Crystals that contain indium and their Poisson's ratio and density

Using Quantum ESPRESSO at the PBEsol level, we obtain the Poisson's ratio and density for 13 crystals that contain indium. The table below summarizes them.

```
crystal	Poisson's ratio	density (g/cm³)
Li2InNi (F-43m)	0.2998	5.439
Al2InSbAs2 (I-4m2)	0.2775	4.584
YScIn2N4 (R3m)	0.2550	6.913
AlInAs2 (R3m)	0.2829	4.761
ScIn2N3 (P-3m1)	0.2579	7.279
Ga2InAsP2 (P3m1)	0.2626	4.775
In2Ge (antifluorite)	0.4594	6.528
In2AsP (I-42d)	0.2947	5.215
YIn3N4 (Pm-3m)	0.2455	7.790
Al3InO6 (R3)	0.2707	5.117
In2O3 (R-3c)	0.3317	7.280
InB3P4 (I-42m)	0.2066	3.937
GaInN2 (Cm)	0.2976	6.651
```

In2Ge shows the highest Poisson's ratio in the table (0.4594), while InB3P4 shows the lowest (0.2066). Across the table, the Poisson's ratio and the density vary without a recognizable pattern. For ScIn2N3 the Poisson's ratio is 0.2579, for Ga2InAsP2 it is 0.2626, almost the same. The density, in contrast, differs clearly: 7.279 g/cm³ and 4.775 g/cm³.